For 17 oxygen interstitials, gap between filled and empty levels, maximum shift of a host atom and defect formation energy were calculated with PBEsol using VASP. The results are given below.

```
crystal        crystal structure                                                                     defect  gap between filled and empty levels (eV)  max. shift of a host atom (Å)  defect formation energy (eV)
MgZn2Te3                    P3m1                                           O interstitial, cell of 25 atoms                                     1.217                          1.479                          -1.6
MgZnCd2O4                     Pm                                           O interstitial, cell of 33 atoms                                     0.500                          0.890                           1.0
MgZn4CdO6                     Cm                                           O interstitial, cell of 25 atoms                                     0.820                          0.844                           1.5
Mg2Ga3InO8                  R-3m                                           O interstitial, cell of 29 atoms                                     2.241                          0.826                           1.8
LuPO4                   I4_1/amd                                           O interstitial, cell of 37 atoms                                     4.260                          0.783                           2.3
Hf4Si2GeSnO16              P-4m2                                           O interstitial, cell of 25 atoms                                     2.618                          0.771                           1.4
Rh2O3                       R-3c                                           O interstitial, cell of 41 atoms                                     0.612                          0.730                           3.8
NiCO3                       R-3c                                           O interstitial, cell of 41 atoms                                     0.359                          0.714                           3.4
ScAl3In2N6                  P3m1                                           O interstitial, cell of 37 atoms                                     0.930                          0.569                          -1.1
Al2GaN3                       Cm                                           O interstitial, cell of 37 atoms                                     3.140                          0.551                           1.2
PbS                    rock salt                                           O interstitial, cell of 33 atoms                                     0.068                          0.502                          -0.3
Al3BAs2P2                   P3m1                                           O interstitial, cell of 33 atoms                                     0.451                          0.489                          -2.7
Al4AsP3                    I-42m  O interstitial, −0.5% biaxial strain in the (001) plane, cell of 41 atoms                                     1.446                          0.436                          -2.0
AlGaO3                        Cm                                           O interstitial, cell of 31 atoms                                     3.198                          0.361                           1.9
Si5Ge                         Cm                                           O interstitial, cell of 37 atoms                                     0.322                          0.341                          -3.2
GaAgO2                      R-3m                                           O interstitial, cell of 29 atoms                                     0.109                          0.300                           2.0
HfTi3O8                     P2/m                                           O interstitial, cell of 25 atoms                                     1.919                          0.282                           2.3
```

Gap between filled and empty levels and maximum shift of a host atom show no consistent connection in these data. The largest maximum shift of a host atom in the table belongs to the O interstitial in MgZn2Te3 (1.479 Å), the smallest to the O interstitial in HfTi3O8 (0.282 Å).

Conditions: neutral defects, energies relative to the pure elements as the source and sink of atoms.